Results for crystals that contain oxygen: degree of spin polarisation near the Fermi level, net spin moment per atom and mean nearest-neighbour distance

Calculations with PBEsol in VASP have given us the degree of spin polarisation near the Fermi level, net spin moment per atom and mean nearest-neighbour distance of 7 crystals that contain oxygen, which are set out in the table below.

| crystal | degree of spin polarisation (%) | net moment per atom (μB) | mean nearest-neighbour distance (Å) |
|---|---|---|---|
| Sr2FeMoO6 (Fm-3m) | 96 | 0.400 | 2.105 |
| SrRuO3 (P4/mbm) | 30 | 0.343 | 2.088 |
| SrLaTiFeO6 (F-43m) | 100 | 0.100 | 2.053 |
| BaHfCoO4 (I4mm) | 70 | 0.205 | 2.048 |
| LaMnO3 (R-3) | 82 | 0.200 | 2.016 |
| LaCoO3 (Imma) | 67 | 0.252 | 2.012 |
| MgZnCu2O4 (Pm) | 19 | 0.069 | 1.931 |

Among these crystals, Sr2FeMoO6 has the largest net spin moment per atom, at 0.400 μB, while MgZnCu2O4 has the smallest, at 0.069 μB. On the whole, crystals with a larger net spin moment per atom also tend to have a larger mean nearest-neighbour distance, although the trend is not without exceptions. Against this trend, LaCoO3 combines a larger net spin moment per atom than SrLaTiFeO6 (0.252 μB versus 0.100 μB) with a mean nearest-neighbour distance that is smaller (2.012 Å versus 2.053 Å).